# Calculated distance to the site's neighbours and change in volume per atom of chlorine-doped crystals that contain oxygen

Calculations with PBEsol in the unnamed plane-wave code give the distance to the site's neighbours and change in volume per atom listed below for 8 chlorine-doped crystals that contain oxygen.

| crystal | crystal structure | defect | mean distance to neighbours (Å) | change in volume (%) |
|---|---|---|---|---|
| Y2CO | R-3m | Cl-doped, cell of 28 atoms | 2.659 | 3.130 |
| ScInCdO4 | R3m | Cl-doped, cell of 28 atoms | 2.339 | 4.427 |
| MgZn5O6 | P3m1 | Cl-doped, cell of 36 atoms | 2.418 | 3.965 |
| InBO3 | R-3c | Cl-doped, cell of 40 atoms | 1.843 | 5.197 |
| BaZrO3 | P6_3/mmc | Cl-doped, cell of 30 atoms | 2.840 | 2.859 |
| CaCO3 | R-3c | Cl-doped, cell of 40 atoms | 2.363 | 4.124 |
| KNbO3 | Amm2 | Cl-doped, cell of 40 atoms | 2.479 | 2.896 |
| Mg4ZnO5 | Immm | Cl-doped, cell of 50 atoms | 2.377 | 4.309 |

The change in volume per atom is largest for Cl-doped InBO3, at 5.197 %, and smallest for Cl-doped BaZrO3, at 2.859 %. Crystals with a larger change in volume per atom tend to have a smaller distance to the site's neighbours. The tendency does not hold for every pair. For Cl-doped Y2CO, the change in volume per atom is larger than for Cl-doped KNbO3 (3.130 % and 2.896 %), but the distance to the site's neighbours is larger (2.659 Å and 2.479 Å).